**Calculated maximum atomic spin moment and band gap for crystals that contain chlorine**

I calculated the maximum atomic spin moment and band gap for 8 crystals that contain chlorine with HSEsol, using the unnamed plane-wave code, and put the results in the table below. Before these calculations, the structures had been relaxed with rVV10, which is another method.

| crystal | max. spin moment of an atom (μB) | band gap (eV) |
|---|---|---|
| VSnAs2Cl2 (P2/m) | 1.43 | 0.00 |
| Co2CCl2 (P-3m1) | 1.47 | 0.00 |
| WMoBi2Cl2 (P-6m2) | 1.58 | 0.00 |
| VCl2 (CdI2 type) | 2.52 | 3.83 |
| CoCl2 (C2/m) | 2.68 | 3.88 |
| CrCl3 (R-3) | 2.77 | 3.90 |
| NiCl2 (R-3m) | 1.68 | 3.91 |
| MnCl2 (R-3m) | 4.50 | 4.86 |

As a rule, a larger band gap goes along with a larger maximum atomic spin moment in this table, though it doesn't hold for every pair. NiCl2 doesn't fit that tendency. Its band gap is larger than that of CoCl2 (3.91 eV against 3.88 eV), yet its maximum atomic spin moment is smaller (1.68 μB against 2.68 μB).